Here are 13 crystals of space group P4/nmm that contain germanium, with their formation energy and lattice parameter a as calculated with r2SCAN using VASP.

| crystal | formation energy (eV/atom) | a (Å) |
|---|---|---|
| BaScGeF | -2.066 | 4.6700 |
| ThAu2Ge2 | -0.492 | 4.4790 |
| KAlGe | -0.277 | 4.2857 |
| BaAlGeF | -1.914 | 4.2226 |
| ThCu2Ge2 | -0.522 | 4.2187 |
| NaAlGe | -0.267 | 4.1437 |
| LiAlGe | -0.288 | 4.0307 |
| NbPdGe | -0.280 | 3.8355 |
| PdRuGe | -0.098 | 3.8108 |
| TiPdGe | -0.438 | 3.7801 |
| PdMoGe | -0.079 | 3.7768 |
| Cu2Ge | 0.076 | 3.6982 |
| VPdGe | -0.279 | 3.6694 |

By and large, the higher the formation energy, the smaller the lattice parameter a. The tendency has exceptions, among them KAlGe and TiPdGe. Although the formation energy of KAlGe is higher, at -0.277 eV/atom against -0.438 eV/atom, its lattice parameter a is larger: 4.2857 Å against 3.7801 Å. The lattice parameter a climbs steadily along LiAlGe 4.0307 Å, NaAlGe 4.1437 Å, KAlGe 4.2857 Å, where one element is swapped for the next one down its group. Looking at lattice parameter a alone, BaScGeF leads with 4.6700 Å, and VPdGe trails with 3.6694 Å.